**Crystals that contain tin, calculated band gaps**

The band gaps of 13 crystals that contain tin were calculated with PBE0, using VASP, and are given in the table. The input structures are r2SCAN relaxed structures. The mean atomic mass is fixed by the formula and is not a result of the runs.

<table>
<tr><th>crystal</th><th>mean atomic mass (u)</th><th>band gap (eV)</th></tr>
<tr><td>Ca3SnO (Pm-3m)</td><td>51.0</td><td>0.98</td></tr>
<tr><td>ZrPtSn2Se8 (C2/m)</td><td>96.3</td><td>1.38</td></tr>
<tr><td>Si6Ge5Sn (P31m)</td><td>54.2</td><td>1.55</td></tr>
<tr><td>SiSn (zinc blende)</td><td>73.4</td><td>1.76</td></tr>
<tr><td>SnO2 (Pbcn)</td><td>50.2</td><td>3.82</td></tr>
<tr><td>SrSnO3 (cubic perovskite)</td><td>50.9</td><td>3.86</td></tr>
<tr><td>SrSnO3 (Imma)</td><td>50.9</td><td>4.16</td></tr>
<tr><td>CaSnO3 (cubic perovskite)</td><td>41.4</td><td>4.29</td></tr>
<tr><td>SnSiO4 (P321)</td><td>35.1</td><td>4.93</td></tr>
<tr><td>GeSnO4 (P312)</td><td>42.6</td><td>5.05</td></tr>
<tr><td>Si2GeSnO8 (P3m1)</td><td>31.3</td><td>5.29</td></tr>
<tr><td>Zr3SnO8 (I-42m)</td><td>43.4</td><td>6.27</td></tr>
<tr><td>Sr2ZrSnO6 (I4/m)</td><td>48.1</td><td>6.58</td></tr>
</table>

On the whole, mean atomic mass runs against band gap: the larger the band gap, the lower the mean atomic mass, with exceptions. Sr2ZrSnO6 and SnSiO4 go against this: Sr2ZrSnO6 has the larger band gap (6.58 eV against 4.93 eV) but the higher mean atomic mass (48.1 u against 35.1 u). The same holds for SiSn and Ca3SnO, with 1.76 eV and 0.98 eV for band gap, and 73.4 u and 51.0 u for mean atomic mass. So SiSn combines the larger band gap with the higher mean atomic mass. Mean band gap: 4.52 eV for the 10 crystals that contain oxygen, 1.56 eV for the others.